**Computed mean nearest-neighbour distance and work function for films that contain platinum**

I computed the mean nearest-neighbour distance and work function for 9 films that contain platinum with PBEsol, using the unnamed code, and collect the results in the following table.

| crystal | crystal structure | film | mean nearest-neighbour distance (Å) | work function (eV) |
|---|---|---|---|---|
| GdScPt6(111) | – | 9 Å, Sc at the surface | 2.788 | 4.903 |
| Ta8Pt(100) | I4/mmm | 19.2 Å | 2.786 | 4.085 |
| BaZnGaPt(11-20) | R3m | 8.8 Å | 2.684 | 3.134 |
| PdPt4(100) | C2/m | 4.0 Å | 2.675 | 5.735 |
| Al6NiPt3(11-20) | P3m1 | 6.2 Å | 2.476 | 4.719 |
| CoNiPtRu(110) | P4mm | 3.7 Å | 2.423 | 5.226 |
| Ni6Pt(11-20) | R-3m | 5.1 Å | 2.376 | 4.753 |
| Pd5PtSi3(010) | Amm2 | 5.6 Å | 2.375 | 4.790 |
| NiPtSi2(010) | – | 12 Å, Pt at the surface | 2.312 | 4.773 |

Knowing the mean nearest-neighbour distance of a crystal in this table tells me little about its work function. The mean nearest-neighbour distance ranges from 2.312 Å for NiPtSi2(010) up to 2.788 Å for GdScPt6(111).